### Calculated minimum direct gaps of crystals of three elements

Below are the minimum direct gaps of 12 crystals of three elements. They were calculated with PBE0. The program was VASP. The geometries come from an earlier relaxation with PBE, a separate method. Unlike the other columns, the mean atomic mass does not come from the calculations. It is read off the formula.

| crystal | mean atomic mass (u) | minimum direct gap (eV) |
|---|---|---|
| RbScF4 (P4/mbm) | 34.4 | 9.30 |
| Ti2GeO6 (C222) | 29.4 | 6.09 |
| ScTaO4 (Cmmm) | 48.3 | 4.82 |
| GaAlN2 (P3m1) | 31.2 | 4.72 |
| KScBr4 (Cmmm) | 67.3 | 4.53 |
| TaSbO5 (I4mm) | 54.7 | 4.37 |
| Lu2MgSe4 (spinel) | 98.6 | 3.06 |
| HfSiC2 (P6_3mc) | 57.6 | 2.55 |
| Zn2TeS (P-4m2) | 72.6 | 2.50 |
| Mg5Te3Se2 (C2/m) | 66.2 | 2.26 |
| Pb2TeSe (R-3m) | 155.2 | 1.63 |
| Pb4SeS3 (R-3m) | 125.5 | 1.51 |

The minimum direct gap ranges from 1.51 eV for Pb4SeS3 to 9.30 eV for RbScF4. Where the mean atomic mass is higher, the minimum direct gap is usually smaller. Lu2MgSe4 and Mg5Te3Se2 go against this tendency. The mean atomic mass of Lu2MgSe4 is higher, at 98.6 u against 66.2 u. Yet its minimum direct gap is larger, at 3.06 eV against 2.26 eV.